The table lists minimum direct gaps for 10 crystals of three elements, calculated at the LDA level with FLEUR. The crystal structures were relaxed beforehand with r2SCAN+D3(BJ). The formula alone fixes the mean atomic mass, so this column is not a computed result.

```
crystal           minimum direct gap (eV)  mean atomic mass (u)
WMoSe4 (P-6m2)                      1.276                    99
WMoS4 (Cm)                          1.617                    68
CdSnO2 (P4/nmm)                     1.239                    66
BiSeI (Pnma)                        1.424                   138
WSeS (P6_3mc)                       1.630                    98
Sn2Se3S (P3m1)                      0.826                    84
WSeS (R3m)                          1.716                    98
La2GeBr2 (R-3m)                     0.408                   102
GeSn3Se8 (P-3m1)                    0.326                    88
MoSeS (C2/m)                        1.402                    69
```

The mean atomic mass and the minimum direct gap show no clear relation in this table. Among these crystals, the largest minimum direct gap belongs to WSeS (R3m) and the smallest minimum direct gap to GeSn3Se8.